Below are the surface energy and mean nearest-neighbour distance of 9 films that contain indium, all calculated in UPET at the PET-OMAD-S level.

| crystal | crystal structure | film | surface energy (J/m²) | mean nearest-neighbour distance (Å) |
|---|---|---|---|---|
| Al2In(11-20) | CdI2 type | 7.5 Å | 0.63 | 2.81 |
| Sc3InN4(110) | P4/mmm | 6.8 Å | 1.18 | 2.20 |
| Sc4InN5(110) | I4/mmm | 9.0 Å | 1.20 | 2.19 |
| In2Pt(110) | antifluorite | 11.3 Å | 0.97 | 2.73 |
| Al3InBi3As(010) | Cm | 4.4 Å | 0.39 | 2.60 |
| ScInN2(010) | Cmmm | 11.5 Å | 1.09 | 2.22 |
| Ga4InP5(100) | Imm2 | 5.9 Å | 0.86 | 2.35 |
| AlGaInAs3(100) | Imm2 | 4.1 Å | 0.56 | 2.45 |
| InAuTe2(11-20) | R3m | 9.3 Å | 0.16 | 2.72 |

The mean nearest-neighbour distance is largest for Al2In(11-20), at 2.81 Å, and smallest for Sc4InN5(110), at 2.19 Å. Crystals with a higher surface energy mostly have a smaller mean nearest-neighbour distance. Compare In2Pt(110) and AlGaInAs3(100): the surface energy is 0.97 J/m² against 0.56 J/m², so higher for In2Pt(110), but the mean nearest-neighbour distance of In2Pt(110), 2.73 Å, is larger than the 2.45 Å of AlGaInAs3(100). Al2In(11-20) is another exception: its surface energy is higher than that of Al3InBi3As(010) (0.63 J/m² against 0.39 J/m²), yet its mean nearest-neighbour distance of 2.81 Å is larger than the 2.60 Å of Al3InBi3As(010).